## Results for density of states near the Fermi level, change in volume per atom, substitution energy and distance to the site's neighbours of lutetium-doped crystals

For 8 lutetium-doped crystals, the density of states near the Fermi level, change in volume per atom, substitution energy and distance to the site's neighbours were calculated with HSE06 using the unnamed plane-wave code, and the values are given below.

```
crystal   crystal structure                      defect  DOS within 0.4 eV of the Fermi level (states/eV per atom)  change in volume (%)  substitution energy (eV)  mean distance to neighbours (Å)
MoN                P6_3/mmc  Lu-doped, cell of 32 atoms                                                      0.292                 1.734                    −1.956                            2.280
Pt                      fcc  Lu-doped, cell of 36 atoms                                                      1.063                 1.122                    −4.561                            2.799
ScB2                 P6/mmm  Lu-doped, cell of 54 atoms                                                      0.224                 0.713                     0.750                            2.550
ScZr3Co8                R3m  Lu-doped, cell of 48 atoms                                                      0.779                 0.517                     0.460                            2.883
Ru                      hcp  Lu-doped, cell of 36 atoms                                                      0.639                 1.857                     0.975                            2.749
YB4                  P4/mbm  Lu-doped, cell of 40 atoms                                                      0.094                −0.361                     0.366                            2.801
MoP                 WC type  Lu-doped, cell of 36 atoms                                                      0.320                 2.058                     0.273                            2.559
YC2                  I4/mmm  Lu-doped, cell of 24 atoms                                                      0.216                −0.875                     0.246                            2.594
```

Of all entries, Lu-doped Ru has the highest substitution energy, at 0.975 eV, while Lu-doped Pt has the lowest, at −4.561 eV. The values show no evident connection between the distance to the site's neighbours and the substitution energy. Although Lu-doped Pt and Lu-doped YB4 have almost equal distances to the site's neighbours (2.799 Å and 2.801 Å), their substitution energies are clearly different, at −4.561 eV and 0.366 eV. All defects are neutral. Their energies are given for atoms exchanged with the pure elements.